Listed below are 6 aluminium-doped crystals that contain nitrogen together with their maximum gap near the Fermi level and maximum atomic spin moment. These quantities were computed with mBJ, and the calculations were run in VASP. The atomic positions and cell shapes were taken from earlier relaxations carried out with r2SCAN.

```
crystal     crystal structure                      defect  max. gap near the Fermi level (eV)  max. spin moment of an atom (μB)
Si3Sn3N8                   Pm  Al-doped, cell of 28 atoms                               1.699                               0.4
Ge3Sn3N8                 R-3m  Al-doped, cell of 28 atoms                               1.677                               0.1
Ge2SnN4                P2_1/m  Al-doped, cell of 28 atoms                               1.232                               0.6
Ti5SiN8                   I-4  Al-doped, cell of 28 atoms                               1.571                               0.1
Si3N4                  P6_3/m  Al-doped, cell of 28 atoms                               5.108                               0.3
Si2Ge3SnN8                 Pm  Al-doped, cell of 28 atoms                               2.893                               0.2
```

In the present set, the maximum atomic spin moment offers no clear indication of the maximum gap near the Fermi level.